This table holds 10 crystals of two elements. Its columns give the Debye temperature and basal-plane thermal expansion coefficient at 300 K. All values came from PBEsol calculations in VASP.

```
crystal           elastic Debye temperature (K)  basal-plane thermal expansion coefficient at 300 K (×10⁻⁶/K)
K3Bi (P6_3/mmc)                             131                                                            32
Hg2Ir (P4/mmm)                              223                                                             9
MgPt (WC type)                              257                                                            20
LiPd (WC type)                              330                                                            12
TiAs (NiAs type)                            437                                                             6
NbMo3 (P4/mmm)                              443                                                             5
MoP (NiAs type)                             624                                                             6
LuB2 (P6/mmm)                               632                                                             5
NbN (I4_1md)                                811                                                             4
BN (wurtzite)                              1906                                                             2
```

A higher Debye temperature generally went with a smaller basal-plane thermal expansion coefficient at 300 K. This was a tendency, not a strict rule. Compare MgPt with Hg2Ir. The Debye temperature of MgPt was 257 K, that of Hg2Ir was 223 K. The basal-plane thermal expansion coefficient at 300 K came to 20 ×10⁻⁶/K and 9 ×10⁻⁶/K. So the basal-plane thermal expansion coefficient at 300 K of MgPt was larger, against the tendency. The Debye temperature ranged from 131 K for K3Bi to 1906 K for BN.